The following table reports calculated formation energy, band gap and volume per atom for 13 crystals of space group P-43m, obtained with r2SCAN in the unnamed code. The mean atomic mass listed in the table is not a calculated quantity but follows directly from the chemical formula. Calculations of this kind do not show whether all of these crystals can be made, and some of them exist only on paper.

| crystal | formation energy (eV/atom) | band gap (eV) | mean atomic mass (u) | volume per atom (Å³) |
|---|---|---|---|---|
| Y4P2Te3 | -1.019 | 0.3 | 89 | 37.1 |
| Y4As2Te3 | -1.067 | 0.3 | 99 | 38.1 |
| Sc3GaN4 | -1.484 | 2.4 | 33 | 13.7 |
| InAu4Pd7 | 0.171 | 0.0 | 137 | 19.4 |
| LuY3Ni4Sb4 | -0.989 | 0.4 | 97 | 20.9 |
| Al4Ni5Cu7 | -0.292 | 0.0 | 53 | 11.6 |
| Zr4PdPt3Ge4 | -1.060 | 1.1 | 112 | 19.5 |
| Y4Sb2Te3 | -0.977 | 0.2 | 109 | 41.1 |
| Li8Ag4BiSb3 | -0.475 | 0.2 | 66 | 18.5 |
| Pt4Si5Ge3 | -0.347 | 0.0 | 95 | 16.8 |
| GaSb3N4 | 0.775 | 0.0 | 61 | 16.6 |
| MgZn7Si4 | 0.087 | 0.0 | 50 | 17.1 |
| Li4Zn4As3P | -0.631 | 1.4 | 45 | 16.7 |

A larger band gap is, for most of the crystals, accompanied by a lower formation energy. This trend is not without exceptions. Li4Zn4As3P has a larger band gap than Y4As2Te3 (1.4 eV against 0.3 eV), yet its formation energy is higher (-0.631 eV/atom against -1.067 eV/atom). Along the series Y4P2Te3 -1.019 eV/atom, Y4As2Te3 -1.067 eV/atom, Y4Sb2Te3 -0.977 eV/atom, in which a single element is replaced by the next member down its group, the formation energy does not change monotonically. Averaged over the 4 crystals that contain yttrium, the formation energy is -1.013 eV/atom, against -0.362 eV/atom for the others.